Volume per atom, maximum zone-centre phonon frequency without LO shift and density of crystals that contain rubidium

We calculated the volume per atom, maximum zone-centre phonon frequency without LO shift and density of 11 crystals that contain rubidium at the r2SCAN level with VASP 6.6.1. The values are listed in the table below.

| crystal | structure | volume per atom (Å³) | max. phonon at Γ, no LO shift (cm⁻¹) | density (g/cm³) |
|---|---|---|---|---|
| RbBr | rock salt | 41.534 | 88.80 | 3.3 |
| Rb2S | antifluorite | 39.150 | 147.58 | 2.9 |
| Rb2O | antifluorite | 25.733 | 178.84 | 4.0 |
| RbPb2PBr2 | P-6m2 | 32.645 | 219.15 | 5.9 |
| RbLaS2 | R-3m | 30.845 | 242.50 | 3.9 |
| Rb2PtCl4 | P4/mmm | 32.408 | 324.40 | 3.7 |
| RbMg2AsSe | I-4m2 | 32.016 | 328.66 | 3.0 |
| Rb2MnF6 | Fm-3m | 16.780 | 632.71 | 3.7 |
| Rb2SiF6 | Fm-3m | 16.379 | 732.68 | 3.5 |
| RbO3F | R3m | 18.871 | 1027.58 | 2.7 |
| Rb2PtC2 | P-3m1 | 26.323 | 1823.72 | 4.9 |

In most cases, a crystal whose volume per atom is larger has a maximum zone-centre phonon frequency without LO shift that is lower. A comparison of Rb2PtCl4 and Rb2O runs against this tendency. Rb2PtCl4 has the larger volume per atom of the two (32.408 Å³ against 25.733 Å³), while its maximum zone-centre phonon frequency without LO shift (324.40 cm⁻¹) is higher than that of Rb2O (178.84 cm⁻¹). Rb2PtC2 and Rb2MnF6 also run counter to the trend: although the volume per atom of Rb2PtC2 is larger (26.323 Å³ compared with 16.780 Å³), its maximum zone-centre phonon frequency without LO shift, at 1823.72 cm⁻¹, is higher than that of Rb2MnF6, at 632.71 cm⁻¹. The maximum zone-centre phonon frequency without LO shift ranges from 88.80 cm⁻¹ for RbBr to 1823.72 cm⁻¹ for Rb2PtC2.